**Shear modulus and minimum optical phonon frequency of crystals that contain titanium**

In this exercise we look at 12 crystals that contain titanium. Their shear modulus and minimum optical phonon frequency were calculated with rVV10, using the unnamed code, and are listed in the table.

| crystal | shear modulus (GPa) | min. optical phonon at Γ (cm⁻¹) |
|---|---|---|
| TiGaCl6 (R3) | 10.5 | 85 |
| TiNbSe (P4/nmm) | 39.4 | 59 |
| Zr2TiTe6 (C2/m) | 18.6 | 48 |
| TiSnPb2O6 (P4mm) | 36.0 | 41 |
| ZrTiSe2S2 (P3m1) | 22.4 | 28 |
| TiSnSe2S2 (P3m1) | 19.7 | 25 |
| TiSnSeS3 (P3m1) | 20.1 | 25 |
| TiMoTe4 (P-6m2) | 19.1 | 21 |
| Hf3TiTe8 (R-3m) | 12.7 | 20 |
| Ti3WTe8 (P-6m2) | 17.0 | 12 |
| TiInP2 (P4/mmm) | 48.5 | -92 |
| TiPtSe4 (P2/m) | 19.3 | -153 |

Of all the crystals listed, TiInP2 has the highest shear modulus (48.5 GPa) and TiGaCl6 the lowest (10.5 GPa). No clear connection between minimum optical phonon frequency and shear modulus appears among the crystals listed. Averaged over the 4 crystals that contain tellurium, the shear modulus is 16.9 GPa, compared with 27.0 GPa for the rest.

When reading the phonon frequencies below, treat any negative value as an imaginary frequency. Such a frequency shows that the structure is not stable in this form. These results say nothing about whether every crystal listed can actually be made. Some are known only on paper.